The distance to the site's neighbours, maximum gap near the Fermi level and change in volume per atom of oxygen-doped crystals that contain nitrogen

The table lists the distance to the site's neighbours, maximum gap near the Fermi level and change in volume per atom of 6 oxygen-doped crystals that contain nitrogen, all calculated with r2SCAN in VASP.

| crystal | crystal structure | defect | mean distance to neighbours (Å) | max. gap near the Fermi level (eV) | change in volume (%) |
|---|---|---|---|---|---|
| Si5GeN8 | R-3m | O-doped, cell of 28 atoms | 1.977 | 2.73 | 1.03 |
| YAl2N3 | P2_1/m | O-doped, cell of 24 atoms | 2.276 | 1.96 | −1.19 |
| Sc3In2N5 | C2/m | O-doped, cell of 30 atoms | 2.338 | 1.94 | 0.00 |
| Zn4Si3GeN8 | P1 | O-doped, cell of 32 atoms | 1.733 | 3.16 | 1.64 |
| Al3Ga2InN6 | Cm | O-doped, cell of 36 atoms | 2.053 | 2.22 | 0.38 |
| ZrBN2Cl | I-4m2 | O-doped, cell of 25 atoms | 1.301 | 2.76 | 1.03 |

O-doped YAl2N3 has the smallest change in volume per atom of the set and O-doped Zn4Si3GeN8 the largest, with −1.19 % and 1.64 %. On the whole, the change in volume per atom grows with the maximum gap near the Fermi level: where the maximum gap near the Fermi level is larger, the change in volume per atom is mostly larger too. O-doped YAl2N3 and O-doped Sc3In2N5 run against this trend: O-doped YAl2N3 has the larger maximum gap near the Fermi level (1.96 eV against 1.94 eV), yet its change in volume per atom is smaller, −1.19 % against 0.00 %. With almost equal maximum gap near the Fermi level (1.96 eV for O-doped YAl2N3, 1.94 eV for O-doped Sc3In2N5), the two crystals still reach quite different values of change in volume per atom, −1.19 % and 0.00 %.